Crystals of two elements, calculated density of states near the Fermi level and Debye temperature

We calculated density of states near the Fermi level and Debye temperature for 8 crystals of two elements with PBEsol. The unnamed code was used for all runs. The results are listed below.

| crystal | structure | DOS within 0.2 eV of the Fermi level (states/eV per atom) | elastic Debye temperature (K) |
|---|---|---|---|
| PdPb | NiAs type | 0.508 | 175.99 |
| LuIn3 | Cu3Au type | 0.421 | 204.14 |
| LuAu | CsCl type | 0.475 | 204.31 |
| PaPt3 | P6_3/mmc | 0.457 | 239.31 |
| YMg | CsCl type | 1.262 | 279.48 |
| Zn3Ni | Cu3Au type | 0.353 | 346.06 |
| TiIr7 | Fm-3m | 0.615 | 459.82 |
| Mo4C3 | Cmmm | 0.425 | 689.63 |

We find no clear trend of the Debye temperature with the density of states near the Fermi level in this set. For YMg the density of states near the Fermi level is 1.262 states/eV per atom, the highest value here. For Zn3Ni it is 0.353 states/eV per atom, the lowest value.